Listed below are 19 point defects in crystals that contain antimony with their distance to the site's neighbours, density of states near the Fermi level and change in volume per atom. These are calculated values, obtained with PBEsol in the unnamed plane-wave code.

```
crystal      crystal structure                                                               defect  mean distance to neighbours (Å)  DOS within 0.4 eV of the Fermi level (states/eV per atom)  change in volume (%)
In4Ag3Sb                    Pm                                                             16.7% Pb                           3.1401                                                       0.39                  5.08
FeSb2                   I4/mcm                                           Zn-doped, cell of 24 atoms                           2.8460                                                       0.81                  3.86
LaPd2Sb2                P4/nmm                                                               25% Pb                           2.7330                                                       0.45                  1.12
Th2SbN2                 I4/mmm    Sn-doped, −2% biaxial strain in the (001) plane, cell of 25 atoms                           3.8174                                                       0.30                  0.84
AlGaSbP                    R3m                                            O-doped, cell of 28 atoms                           2.5697                                                       0.14                  0.82
CaSb2                     Cmcm                                           Pb-doped, cell of 24 atoms                           3.1828                                                       0.31                  0.79
SrPtSb                   P-6m2                  12.5% Sn, +0.75% biaxial strain in the (0001) plane                           2.6206                                                       0.48                  0.64
Ga6Sb2As3P                  Cm                                                              8.33% S                           2.6886                                                       0.32                  0.27
ThSb2                     Cmme  Pb-doped, +1.5% biaxial strain in the (110) plane, cell of 24 atoms                           3.2739                                                       0.52                  0.21
Ga4In2Sb3P3               Pmm2                                           Si-doped, cell of 24 atoms                           2.5886                                                       0.15                 −0.46
ThSbTe                  P4/nmm                                            Y-doped, cell of 24 atoms                           3.2183                                                       0.48                 −0.60
ZrHfSbAs                P6_3mc                                           Ta-doped, cell of 32 atoms                           2.7453                                                       0.29                 −0.78
Pa3Sb4                   I-43d                                                             8.33% Zr                           3.0598                                                       2.04                 −0.91
Cu3SbSe4                Pmn2_1                                            P-doped, cell of 32 atoms                           2.2834                                                       0.41                 −1.16
GeSb2Te4                  R-3m                                           Si-doped, cell of 28 atoms                           2.8906                                                       0.41                 −1.42
AlIn2Sb2As                P3m1                                                             12.5% Si                           2.6159                                                       0.15                 −1.50
MnNi2Sb                Heusler                                           Ge-doped, cell of 32 atoms                           2.4459                                                       0.59                 −1.53
MnSb                 NiAs type                                           Ni-doped, cell of 32 atoms                           2.6346                                                       0.81                 −1.71
Cu2Sb                   P4/nmm                                           Ga-doped, cell of 24 atoms                           2.6487                                                       0.31                 −2.03
```

As far as this table shows, the distance to the site's neighbours gives no clear indication of the density of states near the Fermi level. The density of states near the Fermi level is highest for Pa3Sb4 with 8.33% Zr and lowest for O-doped AlGaSbP, at 2.04 states/eV per atom and 0.14 states/eV per atom.